In this exercise we work with 10 crystals that contain nitrogen, whose formation energies were computed at the PBE level in Quantum ESPRESSO. Keep in mind that the mean atomic mass follows from the formula alone.

| crystal | mean atomic mass (u) | formation energy (eV/atom) |
|---|---|---|
| Ti2NbN3 (C2/m) | 38 | −1.4987 |
| HfNb2CN2 (I4mm) | 67 | −1.1314 |
| TaN (I4_1md) | 97 | −1.1229 |
| ZrNbCN (Pmmm) | 53 | −1.0939 |
| SiGeN2O (P1) | 29 | −1.0430 |
| Sc3In2N5 (R-3m) | 43 | −0.9998 |
| Ta2NbCN2 (Ima2) | 82 | −0.9136 |
| HfV5CN5 (P3m1) | 43 | −0.9073 |
| WMo5N6 (C2/m) | 62 | −0.3840 |
| Ga5AsP2N2 (Cm) | 51 | −0.2533 |

At the top of the range stands Ga5AsP2N2, with a formation energy of −0.2533 eV/atom. At the bottom stands Ti2NbN3, with −1.4987 eV/atom. Comparing formation energy with mean atomic mass row by row, no consistent pattern appears.